With r2SCAN+SOC in the unnamed plane-wave code, the bulk moduli were calculated for 11 crystals of two elements. The table collects the results. The mean atomic mass is not a result of the calculations. It follows directly from the chemical formula.

| crystal | structure | bulk modulus (GPa) | mean atomic mass (u) |
|---|---|---|---|
| K2Te | antifluorite | 14 | 68.6 |
| Na2Te | antifluorite | 21 | 57.9 |
| InN | zinc blende | 140 | 64.4 |
| Li2Te | antifluorite | 27 | 47.2 |
| PtAl2 | fluorite | 143 | 83.0 |
| LaSe | rock salt | 72 | 108.9 |
| LaTe | rock salt | 58 | 133.3 |
| BaAl4 | I4/mmm | 54 | 49.1 |
| AuAl2 | fluorite | 121 | 83.6 |
| NiSb | NiAs type | 124 | 90.2 |
| TlI | CsCl type | 20 | 165.6 |

As far as this table goes, bulk modulus does not follow mean atomic mass in any clear way.